## Calculated Fermi velocity and net spin moment per atom for crystals of space group R3m

This record gives calculated Fermi velocity and net spin moment per atom for 6 crystals of space group R3m. The calculations were run in VASP 6.6.1 with SCAN. All calculations used structures previously relaxed at the PBE level. The mean atomic mass listed was obtained from the formula of each crystal.

| crystal | mean Fermi velocity (×10⁵ m/s) | mean atomic mass (u) | net moment per atom (μB) |
|---|---|---|---|
| FeAuSe2 | 2.16 | 103 | 1.0 |
| FeAgSeO | 2.25 | 65 | 1.1 |
| HfCrCN | 4.42 | 64 | 0.7 |
| EuCdTeS | 1.27 | 106 | 1.8 |
| SrEuTeSe | 1.36 | 112 | 1.8 |
| FeAgTeO | 4.75 | 77 | 1.0 |

A higher Fermi velocity mostly went together with a smaller net spin moment per atom. The trend did not hold for FeAgSeO compared with FeAuSe2. Although FeAgSeO had the higher Fermi velocity (2.25 ×10⁵ m/s versus 2.16 ×10⁵ m/s), its net spin moment per atom (1.1 μB) was larger than that of FeAuSe2 (1.0 μB). Of all entries, FeAgTeO had the highest Fermi velocity (4.75 ×10⁵ m/s) and EuCdTeS the lowest (1.27 ×10⁵ m/s). Of the entries, 3 contain selenium. Their mean Fermi velocity was 1.92 ×10⁵ m/s, against 3.48 ×10⁵ m/s for the others.